The values of minimum direct gap and isotopically pure lattice thermal conductivity at 300 K in the table come from r2SCAN calculations in the unnamed plane-wave code on 10 crystals of space group Imm2 that contain selenium. Unlike the other columns, the mean atomic mass depends only on the formula.

\begin{tabular}{lrrr}
\hline
crystal & minimum direct gap (eV) & lattice thermal conductivity at 300 K, single isotopes (W/(m K)) & mean atomic mass (u) \\
\hline
Al2Se2S & 2.7 & 13.58 & 49 \\
MgCd2SeS2 & 2.1 & 8.23 & 65 \\
Ga2Se2S & 1.9 & 10.46 & 66 \\
ZnCd2SeS2 & 1.6 & 9.48 & 72 \\
Zn3TeSeS & 1.6 & 12.63 & 72 \\
Ga2Se3 & 1.2 & 7.89 & 75 \\
Zn2CdSe3 & 1.5 & 7.98 & 80 \\
Zn3Te2Se & 1.6 & 12.09 & 88 \\
Cd3TeSeS & 1.0 & 4.60 & 96 \\
Cd3Te2Se & 1.0 & 4.94 & 112 \\
\hline
\end{tabular}

Crystals with a higher mean atomic mass mostly have a smaller minimum direct gap. An exception is Zn3Te2Se, whose mean atomic mass of 88 u is higher than that of Ga2Se3 (75 u), while its minimum direct gap, 1.6 eV, is larger than that of Ga2Se3, 1.2 eV. Averaged over the 4 crystals that contain tellurium, the minimum direct gap comes to 1.3 eV, against 1.8 eV for the rest.